### Calculated work function, net spin moment per atom and mean nearest-neighbour distance of films that contain magnesium

The table below lists the work function, net spin moment per atom and mean nearest-neighbour distance of 10 films that contain magnesium, all calculated at the PBE level with VASP.

```
crystal,crystal structure,film,work function (eV),net moment per atom (μB),mean nearest-neighbour distance (Å)
EuMg(110),CsCl type,11.3 Å,2.938,3.6,3.3857
MgMn2Ir(100),Ama2,9.0 Å,4.162,2.0,2.6503
Mg2Fe3Rh5(110),–,"11 Å, Mg at the surface",4.176,1.4,2.5417
MgNiO2(11-20),R-3m,9.0 Å,4.103,0.5,2.0412
Mg3Ni2O5(0001),–,"11 Å, Ni at the surface",4.813,0.4,2.0342
Mg5Ni2O7(110),–,"10 Å, Ni at the surface",5.524,0.3,2.0568
Mg7Ni2O9(110),–,"14 Å, Ni at the surface",5.540,0.2,2.0674
MgFeB4(11-20),P6/mmm,7.5 Å,4.267,0.1,1.9128
MgCu2O3(010),Pmmn,19.0 Å,5.465,0.1,1.9587
Mg3Zn2Cu3O8(100),–,"8 Å, Cu at the surface",5.208,0.0,2.0784
```

Taken as a whole, the table shows the work function decreasing as the net spin moment per atom increases, albeit not in every case. Compare Mg7Ni2O9(110) with Mg3Zn2Cu3O8(100): the net spin moment per atom is larger for Mg7Ni2O9(110) (0.2 μB, against 0.0 μB), whereas the work function is larger (5.540 eV, against 5.208 eV). The net spin moment per atom is largest for EuMg(110), with 3.6 μB, and smallest for Mg3Zn2Cu3O8(100), with 0.0 μB.